Crystals of space group R32: volume per atom, formation energy and lattice parameter c

Each row of the table is one of 7 crystals of space group R32. The columns give the volume per atom, formation energy and lattice parameter c from WC calculations. GPAW was used for all of them.

<table>
<tr><th>crystal</th><th>volume per atom (Å³)</th><th>formation energy (eV/atom)</th><th>c (Å)</th></tr>
<tr><td>TiAl5</td><td>16.06</td><td>−0.1996</td><td>13.377</td></tr>
<tr><td>Al5Mo</td><td>15.25</td><td>−0.2362</td><td>13.103</td></tr>
<tr><td>CaZrS3</td><td>23.19</td><td>−1.7687</td><td>17.745</td></tr>
<tr><td>LaYGa2O6</td><td>11.54</td><td>−2.7420</td><td>13.149</td></tr>
<tr><td>CaHfS3</td><td>22.95</td><td>−1.7679</td><td>17.665</td></tr>
<tr><td>Al5W</td><td>15.25</td><td>−0.1483</td><td>13.131</td></tr>
<tr><td>TaAl5</td><td>16.08</td><td>−0.1926</td><td>13.281</td></tr>
</table>

The largest lattice parameter c in the table is that of CaZrS3. The smallest is that of Al5Mo. A larger volume per atom usually means a larger lattice parameter c in this table. The link is a tendency, not an exact one. An exception appears with Al5Mo and LaYGa2O6. Of the two, Al5Mo has the larger volume per atom: 15.25 Å³ versus 11.54 Å³. Its lattice parameter c, however, is smaller: 13.103 Å versus 13.149 Å. The mean lattice parameter c is 13.223 Å for the 4 crystals that contain aluminium. It is 16.186 Å for the others.